# Elastic constant C12, mean nearest-neighbour distance and Debye temperature of crystals of space group R-3m that contain selenium

This table gives calculated values of elastic constant C12, mean nearest-neighbour distance and Debye temperature for 13 crystals of space group R-3m that contain selenium. The calculations were done with PET-OMAD-S in UPET 0.3.1.

| crystal | C12 (GPa) | mean nearest-neighbour distance (Å) | elastic Debye temperature (K) |
|---|---|---|---|
| CsBiSe2 | 14.7 | 3.1035 | 163.71 |
| NaBiSe2 | 20.4 | 2.9579 | 207.32 |
| NaYSe2 | 22.0 | 2.8855 | 265.10 |
| RbScSe2 | 23.0 | 2.8767 | 261.00 |
| LiYSe2 | 23.6 | 2.8023 | 281.39 |
| Ge3SnSe2S6 | 26.8 | 2.4551 | 314.11 |
| Pb8TeSeS6 | 27.6 | 2.9782 | 197.86 |
| Ge2SeS3 | 30.4 | 2.4367 | 345.74 |
| MgCdSe2 | 40.6 | 2.7592 | 289.42 |
| Zn2TeSe | 42.0 | 2.6974 | 239.78 |
| NaGaSe2 | 42.6 | 2.7021 | 266.99 |
| Mg3ZnSe4 | 43.7 | 2.6902 | 343.05 |
| Ni3Pb2Se2 | 47.9 | 2.4412 | 200.87 |

In most cases, a crystal whose elastic constant C12 is higher has a smaller mean nearest-neighbour distance. Not every pair follows this. The mean nearest-neighbour distance of Pb8TeSeS6 (2.9782 Å) is larger than that of RbScSe2 (2.8767 Å), even though Pb8TeSeS6 has a higher elastic constant C12, 27.6 GPa against 23.0 GPa. The largest mean nearest-neighbour distance in this table is that of CsBiSe2, 3.1035 Å, while the smallest is that of Ge2SeS3, 2.4367 Å.